Computed work function, mean nearest-neighbour distance and density of states near the Fermi level across films that contain silicon

For 8 films that contain silicon, we calculated the work function, mean nearest-neighbour distance and density of states near the Fermi level using PBEsol as implemented in VASP, and the results are collected here.

| crystal | crystal structure | film | work function (eV) | mean nearest-neighbour distance (Å) | DOS within 0.2 eV of the Fermi level (states/eV per atom) |
|---|---|---|---|---|---|
| Ti2Ni2SiGe(010) | P2_1/m | 3.7 Å | 4.5 | 2.3455 | 0.9 |
| ZrTiSi4(110) | C2/m | 3.5 Å | 3.2 | 2.4345 | 0.9 |
| TiWSi2(010) | – | 8 Å, W at the surface | 4.4 | 2.6175 | 0.7 |
| Ti3Ni2Si10(001) | – | 11 Å, Ni at the surface | 4.4 | 2.4056 | 0.4 |
| PdSi(100) | Pnma | 8.3 Å | 4.9 | 2.4012 | 0.4 |
| Pt6Si3GeSn2(100) | – | 7 Å, Sn at the surface | 4.4 | 2.4661 | 0.3 |
| CoNiIrSi6(100) | I4mm | 7.7 Å | 4.9 | 2.3069 | 0.3 |
| NiPdSi4(11-20) | R-3m | 7.9 Å | 4.7 | 2.3593 | 0.3 |

As a general tendency, the mean nearest-neighbour distance is smaller in crystals whose work function is larger. The trend does not hold for TiWSi2(010) and ZrTiSi4(110). Although TiWSi2(010) has the larger work function (4.4 eV versus 3.2 eV), its mean nearest-neighbour distance of 2.6175 Å is larger than the 2.4345 Å of ZrTiSi4(110). The mean work function comes to 4.1 eV across the 4 crystals that contain titanium, and to 4.7 eV across the others.